## Computed maximum atomic spin moment, band gap on the k-point mesh and volume per atom for crystals that contain arsenic

We calculated the maximum atomic spin moment, band gap on the k-point mesh and volume per atom of 12 crystals that contain arsenic with PBE+U, using VASP, and collected the results in the table. A gap below 0.1 eV counts as zero.

```
crystal     structure  max. spin moment of an atom (μB)  gap on the k-point mesh (eV)  volume per atom (Å³)
KMn2As2O8         R-3                              4.36                          0.00                 15.75
GdNi5As3         Cmcm                              6.94                          0.00                 14.72
Sr2GdAs2P4     P2_1/c                              6.98                          0.00                 24.41
Gd2Mn12As7        P-6                              6.97                          0.00                 14.81
GdNi8As2P3       Pmmn                              6.92                          0.00                 13.28
EuAu4As4P2       C2/c                              6.76                          0.00                 21.91
Eu2Pt6As3    I4_1/amd                              6.70                          0.00                 19.73
NiPb2AsO6      I4/mmm                              1.80                          0.00                 12.12
NaFeAsO4          R-3                              3.79                          0.20                 14.49
NiAs3O9            Cc                              2.20                          1.41                 13.91
LiVAs2O7         P2_1                              1.89                          2.31                 13.74
Ni2As2O7         C2/m                              1.81                          2.63                 12.05
```

The largest maximum atomic spin moment in the table belongs to Sr2GdAs2P4 (6.98 μB), the smallest to NiPb2AsO6 (1.80 μB). In most cases a crystal with a larger maximum atomic spin moment than another also has a larger volume per atom. An exception is GdNi5As3: its maximum atomic spin moment is larger than that of Eu2Pt6As3 (6.94 μB against 6.70 μB), yet its volume per atom is smaller (14.72 Å³ against 19.73 Å³). Gd2Mn12As7 is another exception: its maximum atomic spin moment is larger than that of EuAu4As4P2 (6.97 μB against 6.76 μB), yet its volume per atom is smaller (14.81 Å³ against 21.91 Å³). A similar maximum atomic spin moment does not mean a similar volume per atom. Sr2GdAs2P4 and Gd2Mn12As7 have a maximum atomic spin moment of 6.98 μB and 6.97 μB, but a volume per atom of 24.41 Å³ and 14.81 Å³.